### Table of change in volume per atom, distance to the site's neighbours and maximum gap near the Fermi level: point defects in crystals that contain cadmium

For 14 point defects in crystals that contain cadmium, change in volume per atom, distance to the site's neighbours and maximum gap near the Fermi level were calculated with PBE, using the unnamed code. The table gives the results.

```
crystal        crystal structure                                                             defect  change in volume (%)  mean distance to neighbours (Å)  max. gap near the Fermi level (eV)
Cd2TeSe                    P-4m2                                         In-doped, cell of 32 atoms                 1.074                            2.846                               0.243
Cd2SnO4                     Pbam                                         Al-doped, cell of 28 atoms                -1.763                            2.066                               0.340
Cd6Te2SeS3                  P31m                                          P-doped, cell of 36 atoms                -0.211                            2.517                               0.418
Mg2ZnCd4HgTe8               Imm2                                                           6.25% Sb                -0.012                            2.782                               0.443
MgCdPI                      P3m1  S-doped, −1% biaxial strain in the (0001) plane, cell of 36 atoms                 0.357                            2.540                               0.446
CdHgS2                       R3m                                         Li-doped, cell of 28 atoms                -2.067                            2.456                               0.558
CdTe                    wurtzite                                         As-doped, cell of 36 atoms                -1.339                            2.625                               0.579
CdCu2SnS4                  I-42m                                         Se-doped, cell of 32 atoms                 0.948                            2.540                               0.588
CdS                        I-4m2                    6.25% Mn, +2% biaxial strain in the (001) plane                -1.006                            2.438                               0.620
MgZnCd4Te6                    Cm                                         In-doped, cell of 36 atoms                 1.101                            2.961                               0.633
Cd2AgCCl                    P4mm                                          P-doped, cell of 40 atoms                 3.657                            2.519                               0.709
Zn3CdTe2SeS                   Cm                                         Cl-doped, cell of 32 atoms                 3.179                            2.888                               0.749
BeCdTeSe                    P3m1                                         Sb-doped, cell of 36 atoms                -0.283                            2.562                               0.972
Mg2ZnCdO4                   Amm2                                         Ga-doped, cell of 32 atoms                -1.685                            1.898                               1.478
```

Sorting by maximum gap near the Fermi level does not bring out any clear order in change in volume per atom. Of the crystals listed, 4 contain zinc. For them the maximum gap near the Fermi level averages 0.826 eV. The remaining crystals average 0.547 eV.